The table lists the effective electron mass and density of 11 crystals of space group Pna2_1, calculated with r2SCAN in the unnamed plane-wave code.

| crystal | electron mass (mₑ) | density (g/cm³) |
|---|---|---|
| ZnHgSe2 | 0.05 | 6.80 |
| Ga2O3 | 0.26 | 6.13 |
| MgGeN2 | 0.26 | 4.42 |
| ZnSiN2 | 0.34 | 4.91 |
| MgGeSb2 | 0.36 | 4.49 |
| MgSiN2 | 0.36 | 3.15 |
| Al2O3 | 0.39 | 3.77 |
| BeSiN2 | 0.48 | 3.24 |
| ZnP2 | 0.49 | 3.58 |
| ScAlN2 | 1.27 | 3.42 |
| MnSiN2 | 2.65 | 4.31 |

With 6.80 g/cm³, the density of ZnHgSe2 is the highest in the table. The density of MgSiN2, 3.15 g/cm³, is the lowest. On the whole, the density and the effective electron mass move in opposite directions: where the density is higher, the effective electron mass is mostly smaller. Not every pair follows the tendency. MnSiN2 has the higher density (4.31 g/cm³, compared with 3.15 g/cm³ for MgSiN2), yet its effective electron mass is larger (2.65 mₑ, compared with 0.36 mₑ). A mean density of 3.91 g/cm³ is found for the 6 crystals that contain nitrogen, against 4.95 g/cm³ for the remaining ones.